For 7 crystals that contain oxygen, the table gives the density and volume per atom. These are calculated values, obtained with MACE-MPA-0 in MACE. The mean atomic mass column is derived from the formula and is not a computed property.

```
crystal	structure	mean atomic mass (u)	density (g/cm³)	volume per atom (Å³)
NbPb2SbO6	Pmm2	73	7.20	16.713
HfO2	P2_12_12	70	10.57	11.027
TiCdSeO2	P4/mmm	54	5.64	15.976
ZrHf2GeO8	P2	54	6.63	13.532
La2ScInO6	P2_1/c	53	6.35	13.962
Zn2SO	P-4m2	45	4.68	15.848
VBrO2	P4/mmm	41	3.75	18.041
```

The density mostly follows the mean atomic mass. Crystals whose mean atomic mass is higher generally show a higher density. NbPb2SbO6 runs against this trend. Its mean atomic mass is higher than that of HfO2 (73 u against 70 u), yet its density is lower (7.20 g/cm³ against 10.57 g/cm³).

NbPb2SbO6 is the less dense of the two even though its atoms are heavier than those of HfO2. The reason is that they take up more room, 16.713 Å³ per atom against 11.027 Å³, and density is mean atomic mass divided by volume per atom. At 10.57 g/cm³, HfO2 tops the table in density, while VBrO2 sits at the bottom with 3.75 g/cm³.